This page collects calculated degree of spin polarisation near the Fermi level and maximum atomic spin moment for 16 crystals of three elements. The calculations were carried out in VASP at the r2SCAN level. Prior to these calculations, the structures were relaxed with rev-vdW-DF2. The mean atomic mass is not a calculated result but follows from the formula.

<table>
<tr><th>crystal</th><th>degree of spin polarisation (%)</th><th>max. spin moment of an atom (μB)</th><th>mean atomic mass (u)</th></tr>
<tr><td>VSn2S6 (P-3m1)</td><td>94.7</td><td>1.38</td><td>53</td></tr>
<tr><td>ReMoSe4 (P-6m2)</td><td>90.1</td><td>0.94</td><td>100</td></tr>
<tr><td>V2SbTe2 (P6_3/mmc)</td><td>76.9</td><td>1.78</td><td>96</td></tr>
<tr><td>ZrTiCl6 (P-31m)</td><td>75.8</td><td>0.63</td><td>44</td></tr>
<tr><td>VPtS4 (P2/m)</td><td>67.7</td><td>1.30</td><td>62</td></tr>
<tr><td>Re2Te3Se (P3m1)</td><td>65.7</td><td>1.03</td><td>139</td></tr>
<tr><td>Cr2TeSe (P4mm)</td><td>62.0</td><td>0.39</td><td>78</td></tr>
<tr><td>TiCrS4 (P2/m)</td><td>59.4</td><td>2.60</td><td>38</td></tr>
<tr><td>MoPI (P-6m2)</td><td>45.1</td><td>1.71</td><td>85</td></tr>
<tr><td>MnTeS (P-6m2)</td><td>39.7</td><td>3.35</td><td>72</td></tr>
<tr><td>Mn2TeSe (P4mm)</td><td>38.5</td><td>2.52</td><td>79</td></tr>
<tr><td>CrPS3 (C2/m)</td><td>37.5</td><td>3.11</td><td>36</td></tr>
<tr><td>MnGa2S4 (R3m)</td><td>21.6</td><td>4.18</td><td>46</td></tr>
<tr><td>CrPtSe4 (P2/m)</td><td>18.5</td><td>2.99</td><td>94</td></tr>
<tr><td>CrPSe3 (C2/m)</td><td>4.7</td><td>3.03</td><td>64</td></tr>
<tr><td>NbFeTe4 (P2/m)</td><td>2.7</td><td>2.48</td><td>110</td></tr>
</table>

A tendency can be seen for the maximum atomic spin moment to be smaller in crystals whose degree of spin polarisation near the Fermi level is higher. This does not hold for every pair. MnTeS has a higher degree of spin polarisation near the Fermi level than NbFeTe4 (39.7 % against 2.7 %), but a larger maximum atomic spin moment (3.35 μB against 2.48 μB). The highest degree of spin polarisation near the Fermi level in the table is found for VSn2S6 (94.7 %), the lowest for NbFeTe4 (2.7 %). Averaged over the 3 crystals that contain vanadium, the degree of spin polarisation near the Fermi level is 79.8 %. For the remaining crystals, the average is 43.2 %.